Exercise on crystals that contain potassium: mean nearest-neighbour distance, maximum zone-centre phonon frequency without LO shift and band gap

We start from 10 crystals that contain potassium. For each of them the table gives the mean nearest-neighbour distance, maximum zone-centre phonon frequency without LO shift and band gap, calculated at the PBEsol level with VASP.

```
crystal,mean nearest-neighbour distance (Å),"max. phonon at Γ, no LO shift (cm⁻¹)",band gap (eV)
KPbSb (P4/nmm),3.3043,105.05,0.0
K2CdHgCl6 (P4/mmm),2.7939,255.38,0.0
KCaZrBiO6 (F-43m),2.2305,801.53,1.6
K2PtCl4 (P4/mmm),2.5576,334.90,1.8
K2O (rutile),2.6351,270.83,0.7
K2CO3 (P6_3/mcm),1.7811,1390.57,4.3
K2ZnO2 (Immm),2.2610,502.46,0.5
K2NbBiO6 (Pmm2),2.1486,687.96,0.0
KNbO3 (Amm2),2.0776,574.17,1.9
KZn2Ga (F-43m),2.9947,204.06,0.0
```

Compare the maximum zone-centre phonon frequency without LO shift with the mean nearest-neighbour distance: where the first is higher, the second is usually smaller. Compare KCaZrBiO6 with KNbO3. Although KCaZrBiO6 has the higher maximum zone-centre phonon frequency without LO shift of the two (801.53 cm⁻¹ against 574.17 cm⁻¹), its mean nearest-neighbour distance of 2.2305 Å is larger than the 2.0776 Å of KNbO3. The mean nearest-neighbour distance ranges from 1.7811 Å for K2CO3 to 3.3043 Å for KPbSb.

Band gaps from PBEsol tend to come out smaller than measured values.